Point defects in crystals that contain molybdenum, calculated outward shift of the neighbours, maximum shift of a host atom and defect formation energy

The table below lists the outward shift of the neighbours, maximum shift of a host atom and defect formation energy of 8 point defects in crystals that contain molybdenum, all calculated with PET-OMat-S in UPET.

```json
[
  {"crystal": "WMo", "crystal structure": "Cmme", "defect": "W-on-Mo antisite, cell of 36 atoms", "mean outward shift of neighbours (Å)": 0.002, "max. shift of a host atom (Å)": 0.00, "defect formation energy (eV)": -0.01},
  {"crystal": "TiMo3CN3", "crystal structure": "P3m1", "defect": "Ti-on-Mo antisite (site 3 of 3), cell of 32 atoms", "mean outward shift of neighbours (Å)": -0.003, "max. shift of a host atom (Å)": 0.02, "defect formation energy (eV)": -1.74},
  {"crystal": "TaWMoP3", "crystal structure": "P3m1", "defect": "Ta-on-Mo antisite, cell of 24 atoms", "mean outward shift of neighbours (Å)": 0.023, "max. shift of a host atom (Å)": 0.02, "defect formation energy (eV)": -0.38},
  {"crystal": "TaMoN2", "crystal structure": "P6_3/mmc", "defect": "Ta-on-Mo antisite, cell of 32 atoms", "mean outward shift of neighbours (Å)": 0.004, "max. shift of a host atom (Å)": 0.02, "defect formation energy (eV)": -1.26},
  {"crystal": "Ta5MoN6", "crystal structure": "P-31m", "defect": "Mo-on-Ta antisite (site 2 of 3), cell of 36 atoms", "mean outward shift of neighbours (Å)": 0.006, "max. shift of a host atom (Å)": 0.03, "defect formation energy (eV)": 0.84},
  {"crystal": "TiMo3N4", "crystal structure": "P6_3/mmc", "defect": "N vacancy (next to 6 Mo), cell of 31 atoms", "mean outward shift of neighbours (Å)": 0.021, "max. shift of a host atom (Å)": 0.03, "defect formation energy (eV)": 1.86},
  {"crystal": "W2MoS6", "crystal structure": "–", "defect": "W vacancy (site 1 of 2), sheet, cell of 26 atoms", "mean outward shift of neighbours (Å)": 0.018, "max. shift of a host atom (Å)": 0.05, "defect formation energy (eV)": 6.08},
  {"crystal": "WMo7N8", "crystal structure": "Pmm2", "defect": "Mo vacancy (site 1 of 5), cell of 31 atoms", "mean outward shift of neighbours (Å)": 0.004, "max. shift of a host atom (Å)": 0.18, "defect formation energy (eV)": 0.62}
]
```

- Where the defect formation energy is higher, the maximum shift of a host atom is mostly larger as well, though not in every case.
- Compare the W-on-Mo antisite in WMo and the Ti-on-Mo antisite in TiMo3CN3. Although the W-on-Mo antisite in WMo has the higher defect formation energy (−0.01 eV, with −1.74 eV for the Ti-on-Mo antisite in TiMo3CN3), its maximum shift of a host atom is smaller, at 0.00 Å against 0.02 Å.
- The maximum shift of a host atom is largest for the Mo vacancy in WMo7N8 (0.18 Å) and smallest for the W-on-Mo antisite in WMo (0.00 Å).